Minimum direct gap and mean nearest-neighbour distance of crystals of space group Cmcm

Using HSE06 in VASP, minimum direct gap and mean nearest-neighbour distance were calculated for 9 crystals of space group Cmcm, and the table gives the results.

| crystal | minimum direct gap (eV) | mean nearest-neighbour distance (Å) |
|---|---|---|
| MgSiO3 | 7.100 | 1.8396 |
| SnS | 1.223 | 2.5602 |
| Ag2Te | 1.229 | 2.7070 |
| CsCaI3 | 4.707 | 3.2993 |
| CsPbI3 | 3.180 | 3.3704 |
| CsSnI3 | 2.518 | 3.3337 |
| BaNiO2 | 2.922 | 2.0779 |
| CsBaI3 | 4.879 | 3.5222 |
| SrNiO2 | 3.283 | 2.0393 |

Of the crystals in the table, CsBaI3 has the largest mean nearest-neighbour distance, 3.5222 Å, and MgSiO3 the smallest mean nearest-neighbour distance, 1.8396 Å. Here, knowing the minimum direct gap of a crystal says little about its mean nearest-neighbour distance.